The table below lists the formation energy and density of 10 crystals of space group Pmm2, calculated with LDA in SIESTA 5.4.2.

```
crystal	formation energy (eV/atom)	density (g/cm³)
TiSnN2Cl2	-1.210	4.3
CsTiSeO	-1.771	4.6
ReMo3Se8	-0.579	7.9
InCu5	0.103	9.5
ZrTa3Si4	-0.372	9.9
HfAlCoCu	-0.201	10.0
Nb3Co3Ru5Mo	-0.119	10.9
InPd5	-0.159	11.8
InCu3Au3Sn	0.178	12.6
InNi3Au3Sn	0.243	12.9
```

The density ranges from 4.3 g/cm³ for TiSnN2Cl2 to 12.9 g/cm³ for InNi3Au3Sn. Crystals with a higher formation energy tend to have a higher density as well, although the trend is not without exceptions. One departure from the trend concerns InCu5 and HfAlCoCu. With 0.103 eV/atom against -0.201 eV/atom, InCu5 has the higher formation energy, but its density (9.5 g/cm³) is lower than that of HfAlCoCu (10.0 g/cm³). The 4 crystals that contain indium have a mean density of 11.7 g/cm³, compared with 7.9 g/cm³ for the remaining ones.

LDA usually gives volumes slightly smaller than measured, and therefore densities that are slightly too high.